Maximum atomic spin moment and gap between filled and empty levels of cobalt-doped crystals that contain oxygen

Each row gives one of 15 cobalt-doped crystals that contain oxygen. The columns hold the maximum atomic spin moment and gap between filled and empty levels, as calculated with PBEsol in VASP 6.6.1.

```json
[
  {"crystal": "InCuO2", "crystal structure": "R-3m", "defect": "Co-doped, cell of 28 atoms", "max. spin moment of an atom (μB)": 2.0, "gap between filled and empty levels (eV)": 0.000},
  {"crystal": "ZnO", "crystal structure": "zinc blende", "defect": "Co-doped, cell of 32 atoms", "max. spin moment of an atom (μB)": 2.5, "gap between filled and empty levels (eV)": 0.000},
  {"crystal": "Fe2S3O12", "crystal structure": "R-3", "defect": "Co-doped, cell of 34 atoms", "max. spin moment of an atom (μB)": 4.0, "gap between filled and empty levels (eV)": 0.000},
  {"crystal": "CsLiMoO4", "crystal structure": "F-43m", "defect": "Co-doped, cell of 28 atoms", "max. spin moment of an atom (μB)": 2.0, "gap between filled and empty levels (eV)": 0.000},
  {"crystal": "Ba6Ni5O15", "crystal structure": "R32", "defect": "Co-doped, cell of 26 atoms", "max. spin moment of an atom (μB)": 1.6, "gap between filled and empty levels (eV)": 0.000},
  {"crystal": "NbFeO4", "crystal structure": "I-4m2", "defect": "Co-doped, cell of 36 atoms", "max. spin moment of an atom (μB)": 3.7, "gap between filled and empty levels (eV)": 0.000},
  {"crystal": "FePO4", "crystal structure": "P2_1/c", "defect": "Co-doped, cell of 24 atoms", "max. spin moment of an atom (μB)": 4.0, "gap between filled and empty levels (eV)": 0.076},
  {"crystal": "AlGa2InO6", "crystal structure": "Cm", "defect": "Co-doped, cell of 30 atoms", "max. spin moment of an atom (μB)": 2.8, "gap between filled and empty levels (eV)": 0.123},
  {"crystal": "LiBO2", "crystal structure": "I-42d", "defect": "Co-doped, cell of 32 atoms", "max. spin moment of an atom (μB)": 2.8, "gap between filled and empty levels (eV)": 0.184},
  {"crystal": "LaCrO3", "crystal structure": "R-3c", "defect": "Co-doped, cell of 40 atoms", "max. spin moment of an atom (μB)": 2.5, "gap between filled and empty levels (eV)": 0.264},
  {"crystal": "RbAgO", "crystal structure": "I4/mmm", "defect": "Co-doped, cell of 36 atoms", "max. spin moment of an atom (μB)": 1.8, "gap between filled and empty levels (eV)": 0.388},
  {"crystal": "KAgO", "crystal structure": "I4/mmm", "defect": "Co-doped, cell of 36 atoms", "max. spin moment of an atom (μB)": 1.8, "gap between filled and empty levels (eV)": 0.459},
  {"crystal": "LiO", "crystal structure": "P6_3/mmc", "defect": "Co-doped, cell of 72 atoms", "max. spin moment of an atom (μB)": 1.7, "gap between filled and empty levels (eV)": 0.591},
  {"crystal": "CrBO3", "crystal structure": "R-3c", "defect": "Co-doped, cell of 40 atoms", "max. spin moment of an atom (μB)": 2.8, "gap between filled and empty levels (eV)": 0.592},
  {"crystal": "LiTaGeO5", "crystal structure": "C2/c", "defect": "Co-doped, cell of 32 atoms", "max. spin moment of an atom (μB)": 2.0, "gap between filled and empty levels (eV)": 0.690}
]
```

The 3 crystals that contain iron have a mean gap between filled and empty levels of 0.025 eV. The others have a mean of 0.274 eV. No clear link between maximum atomic spin moment and gap between filled and empty levels appears here.